The minimum direct gap and volume per atom of crystals of space group I4/mmm

For 12 crystals of space group I4/mmm, the minimum direct gap and volume per atom were computed with r2SCAN in GPAW, and the results appear in the table. The column of mean atomic masses derived from the formulas, not from the calculations.

\begin{tabular}{lrrr}
\hline
crystal & minimum direct gap (eV) & volume per atom (Å³) & mean atomic mass (u) \\
\hline
Li2GeN2 & 2.463 & 14.8 & 22.9 \\
MgCu2S2 & 0.734 & 15.6 & 43.1 \\
Na2HgS2 & 2.153 & 26.0 & 62.1 \\
Cs3I2Br & 4.436 & 56.0 & 122.1 \\
YSc2N3 & 0.681 & 12.6 & 36.8 \\
Rb2HgF4 & 4.042 & 20.7 & 63.9 \\
Ta2O5 & 2.130 & 18.8 & 63.1 \\
Sc2InN3 & 0.977 & 11.8 & 41.1 \\
NaAgO & 1.741 & 17.1 & 49.0 \\
Tl2CdCl4 & 3.528 & 30.1 & 94.7 \\
Li2CN2 & 4.047 & 11.8 & 10.8 \\
CaO2 & 3.718 & 12.0 & 24.0 \\
\hline
\end{tabular}

- The mean volume per atom was 12.8 Å³ for the 4 crystals that contain nitrogen and 24.5 Å³ for the remainder.
- Where the mean atomic mass was higher, the volume per atom was usually larger too.
- One exception was Sc2InN3 compared with Li2GeN2. Its mean atomic mass was higher, at 41.1 u versus 22.9 u, but its volume per atom, at 11.8 Å³, was smaller than the 14.8 Å³ of Li2GeN2.